Here we compare 16 crystals that contain rubidium. For each, the table gives the bulk modulus and maximum zone-centre phonon frequency without LO shift. These were calculated with MACE-MPA-0, using MACE.

| crystal | structure | bulk modulus (GPa) | max. phonon at Γ, no LO shift (cm⁻¹) |
|---|---|---|---|
| RbNiP3O9 | R3 | 37.94 | 1173 |
| RbGaSiO4 | P6_3 | 60.95 | 1044 |
| RbLiTa2O6 | R3m | 135.04 | 891 |
| RbLaSi2O6 | P4/mmm | 198.33 | 731 |
| RbHf2GaO6 | P4/mmm | 138.83 | 705 |
| RbLiBi2O6 | R3 | 58.22 | 608 |
| RbLaAu4O8 | I-4 | 88.32 | 594 |
| RbLaPb2O6 | P4/mmm | 108.16 | 548 |
| Rb2Li2Br2O | I4/mmm | 16.97 | 404 |
| RbTaCuN2 | P-4m2 | 51.56 | 388 |
| Rb3K3Ag2O2 | P4mm | 13.38 | 240 |
| RbLi2Sb | Heusler | 26.93 | 222 |
| Rb2Pd3Te4 | Fddd | 18.23 | 188 |
| RbPb2AsBr2 | P-6m2 | 23.79 | 150 |
| RbKTe3 | Cmc2_1 | 12.62 | 147 |
| Rb3K3Bi2 | P-6m2 | 10.10 | 110 |

A higher maximum zone-centre phonon frequency without LO shift usually means a higher bulk modulus in this table. The link is a tendency, not an exact one. One exception is RbNiP3O9 against RbLaPb2O6. RbNiP3O9 has the higher maximum zone-centre phonon frequency without LO shift (1173 cm⁻¹ against 548 cm⁻¹). Yet its bulk modulus is lower: 37.94 GPa against 108.16 GPa. We see the same break with RbGaSiO4 and RbHf2GaO6. For RbGaSiO4, the maximum zone-centre phonon frequency without LO shift is 1044 cm⁻¹. For RbHf2GaO6, it is 705 cm⁻¹. So RbGaSiO4 has the higher maximum zone-centre phonon frequency without LO shift of the two. Still, its bulk modulus is lower: 60.95 GPa for RbGaSiO4 and 138.83 GPa for RbHf2GaO6. The mean maximum zone-centre phonon frequency without LO shift is 694 cm⁻¹ for the 10 crystals that contain oxygen. It is 201 cm⁻¹ for the others. Of all crystals in the table, RbNiP3O9 has the highest maximum zone-centre phonon frequency without LO shift, at 1173 cm⁻¹. The lowest maximum zone-centre phonon frequency without LO shift belongs to Rb3K3Bi2, at 110 cm⁻¹.